Here we collect the densities of states near the Fermi level of 12 crystals that contain silver. The values come from calculations with WC, run in FLEUR. All structures were first relaxed with PBEsol. The calculations here used those structures. The column for mean atomic mass does not come from the calculations. It is taken from the formula.

| crystal | structure | DOS within 0.2 eV of the Fermi level (states/eV per atom) | mean atomic mass (u) |
|---|---|---|---|
| LiAg2H6 | P321 | 0.112 | 25 |
| Al4Ag3 | C2/m | 0.304 | 62 |
| AlAg | I4_1/amd | 0.353 | 67 |
| NiAgPI | R3m | 0.540 | 81 |
| TiInAg2 | Heusler | 0.587 | 95 |
| InCuAgPd | F-43m | 0.328 | 98 |
| SrAg5 | P6/mmm | 0.413 | 104 |
| Cu2AgPt | P4mm | 0.346 | 108 |
| In4Ag | C2/m | 0.395 | 113 |
| SrAg4BiAs | R3m | 0.181 | 115 |
| In2Cd4AgIr | R3m | 0.360 | 122 |
| Ag3Au | P4/mmm | 0.281 | 130 |

Knowing the mean atomic mass of a crystal here says little about its density of states near the Fermi level. In this table, the density of states near the Fermi level of TiInAg2 is the highest, at 0.587 states/eV per atom. That of LiAg2H6 is the lowest, at 0.112 states/eV per atom.